**Crystals of three elements compared by Young's modulus, density, transverse speed of sound and mean nearest-neighbour distance**

For 17 crystals of three elements the table gives Young's modulus, density, transverse speed of sound and mean nearest-neighbour distance, each value calculated at the SevenNet-0 level with SevenNet.

```
crystal    structure  Young's modulus (GPa)  density (g/cm³)  transverse speed of sound (km/s)  mean nearest-neighbour distance (Å)
ZnNiTe2          R3m                   24.1             6.00                             1.196                                2.526
CuSn2O3         Cmm2                   29.0             5.40                             1.422                                2.047
Mg7HgTe8          Pm                   32.0             4.15                             1.689                                2.814
ScHfGa4         Pmmm                   43.1             7.85                             1.386                                2.646
GaBi3O6           R3                   50.0             8.81                             1.426                                2.137
MgCd4O5           Cm                   63.7             5.75                             1.997                                2.135
Ca3PF3         Pm-3m                   79.2             2.28                             3.705                                2.666
Al8SbP7           Cm                   86.6             2.65                             3.509                                2.387
TaNb3Co12       Pmm2                  105.6            10.03                             1.931                                2.480
TaNbN2          P3m1                  134.4             9.40                             2.266                                1.962
CaSnO3           R-3                  137.3             4.96                             3.249                                2.130
Co3NiCu2        C2/m                  142.2             8.89                             2.418                                2.481
Fe2NiPt         Pmmm                  159.2            12.36                             2.228                                2.501
Ni2PdPt         C2/m                  170.7            12.90                             2.204                                2.614
Mg3ZnO4         P2/m                  208.5             4.30                             4.381                                2.125
HfMo3N4        P-3m1                  322.1            10.25                             3.413                                2.201
Ti6C5N         P-3m1                  386.6             4.95                             5.553                                2.149
```

Of all the crystals here, the transverse speed of sound is highest for Ti6C5N (5.553 km/s) and lowest for ZnNiTe2 (1.196 km/s). Looking across the table, a higher Young's modulus tends to come with a higher transverse speed of sound. Compare Ni2PdPt with Ca3PF3. The Young's modulus is higher for Ni2PdPt (170.7 GPa against 79.2 GPa), but the transverse speed of sound of Ni2PdPt is lower (2.204 km/s against 3.705 km/s).